## Calculated formation energy and mean nearest-neighbour distance for crystals that contain chromium

This table holds the calculated formation energy and mean nearest-neighbour distance of 11 crystals that contain chromium. The calculations were done in the unnamed code at the PBEsol level. The column with the mean atomic mass needs no calculation, since the formula alone determines it. A calculation of this kind doesn't tell us whether a crystal can be made. Some of the crystals listed here exist only on paper.

| crystal | structure | mean atomic mass (u) | formation energy (eV/atom) | mean nearest-neighbour distance (Å) |
|---|---|---|---|---|
| NbCrC2 | P4/mmm | 42.2 | -0.15 | 2.14 |
| CrMoCN | P-6m2 | 43.5 | -0.36 | 2.06 |
| ZrCr4Mo3N8 | Cm | 43.7 | -0.70 | 2.05 |
| Nb2Cr3Mo3N8 | Pm | 46.4 | -0.64 | 2.06 |
| TaCr3CN3 | P3m1 | 48.9 | -0.58 | 2.04 |
| Cr4AlGa | P4/nmm | 50.8 | -0.09 | 2.44 |
| CrWMoTeS12 | P4 | 52.8 | -0.19 | 2.16 |
| Cr3Ga | Pm-3n | 56.4 | -0.08 | 2.33 |
| TaNbCr4 | P6_3mc | 80.3 | -0.06 | 2.54 |
| CrRh10W | Cm | 105.4 | -0.11 | 2.63 |
| Ta8Cr | I4/mmm | 166.6 | 0.03 | 2.76 |

Crystals with a higher formation energy mostly have a larger mean nearest-neighbour distance as well. This does not hold for Cr3Ga and CrRh10W. The formation energy of Cr3Ga is higher (-0.08 eV/atom against -0.11 eV/atom), but its mean nearest-neighbour distance of 2.33 Å is smaller than the 2.63 Å of CrRh10W. Splitting the table helps here: the 4 crystals that contain nitrogen have an average formation energy of -0.57 eV/atom, the other crystals one of -0.09 eV/atom. The highest formation energy in the table belongs to Ta8Cr, with 0.03 eV/atom, and the lowest to ZrCr4Mo3N8, with -0.70 eV/atom.